**Table of formation energy and mean nearest-neighbour distance for crystals that contain barium**

The table lists formation energy and mean nearest-neighbour distance for 13 crystals that contain barium, calculated with PBEsol in VASP. The mean atomic mass is fixed by the formula and is not a result of the runs.

| crystal | structure | formation energy (eV/atom) | mean nearest-neighbour distance (Å) | mean atomic mass (u) |
|---|---|---|---|---|
| Ba2ZrNbO6 | Fm-3m | −3.1728 | 2.2142 | 55.5 |
| Ba3LaTaAl3O12 | Amm2 | −3.0432 | 2.0932 | 50.2 |
| Ba3HfSnO7 | I4mm | −2.8787 | 2.2361 | 68.4 |
| Ba2LaSbO6 | C2/m | −2.7206 | 2.1894 | 63.1 |
| BaPbO3 | cubic perovskite | −1.7695 | 2.3240 | 78.5 |
| BaSrS3 | I4_1md | −1.6715 | 2.6441 | 64.2 |
| BaMnSO2 | P4/mmm | −1.5717 | 2.2518 | 51.3 |
| Ba4Ti3SnS12 | I4mm | −1.5155 | 2.5143 | 59.8 |
| Ba2HfTe4 | I4/mmm | −1.2728 | 2.9527 | 137.7 |
| BaN2 | C2/c | −0.7070 | 1.6866 | 55.1 |
| BaIn2 | Imma | −0.5453 | 3.1437 | 122.3 |
| BaYSiH | P-6m2 | −0.4831 | 2.5876 | 63.8 |
| BaSb2 | Pa-3 | −0.1798 | 2.9343 | 127.0 |

Mean nearest-neighbour distance spans from 1.6866 Å for BaN2 to 3.1437 Å for BaIn2. A higher mean atomic mass generally goes with a larger mean nearest-neighbour distance here, though not in every case. One exception: the mean atomic mass of Ba3HfSnO7 is higher than that of Ba4Ti3SnS12, 68.4 u against 59.8 u, yet its mean nearest-neighbour distance, 2.2361 Å, is smaller than 2.5143 Å.